# Surface energy and net spin moment per atom across films with (100) faces

We calculate the surface energy and net spin moment per atom of 11 films with (100) faces with PBE in Quantum ESPRESSO 7.5 and collect the values in the table below.

\begin{tabular}{lrrrr}
\hline
crystal & crystal structure & film & surface energy (J/m²) & net moment per atom (μB) \\
\hline
CoSbO4(100) & I-4m2 & 7.8 Å & 0.8 & 0.3 \\
FeCoN(100) & Pmn2\_1 & 5.6 Å & 1.6 & 0.8 \\
YFeAsS(100) & P4/nmm & 6.7 Å & 0.5 & 0.6 \\
LiMnAsO4(100) & I-4 & 5.0 Å & 0.5 & 0.7 \\
VMnO4(100) & Cmmm & 6.4 Å & 0.4 & 0.7 \\
VCoCu(100) & I4mm & 6.0 Å & 2.5 & 0.4 \\
LiLaVO4(100) & P4/nmm & 5.7 Å & 0.8 & 0.1 \\
CaMnSi(100) & P4/nmm & 3.9 Å & 1.2 & 1.1 \\
Ni2Rh3(100) & C2/m & 11.3 Å & 2.2 & 0.3 \\
FeCoNi(100) & I4mm & 5.0 Å & 2.4 & 1.8 \\
MnMo(100) & Cmmm & 7.8 Å & 2.4 & 1.0 \\
\hline
\end{tabular}

The net spin moment per atom and the surface energy show no clear relation in this table. The 3 crystals that contain iron have a mean net spin moment per atom of 1.1 μB, the others one of 0.6 μB. FeCoNi(100) has the largest net spin moment per atom in the table, 1.8 μB, and LiLaVO4(100) the smallest, 0.1 μB.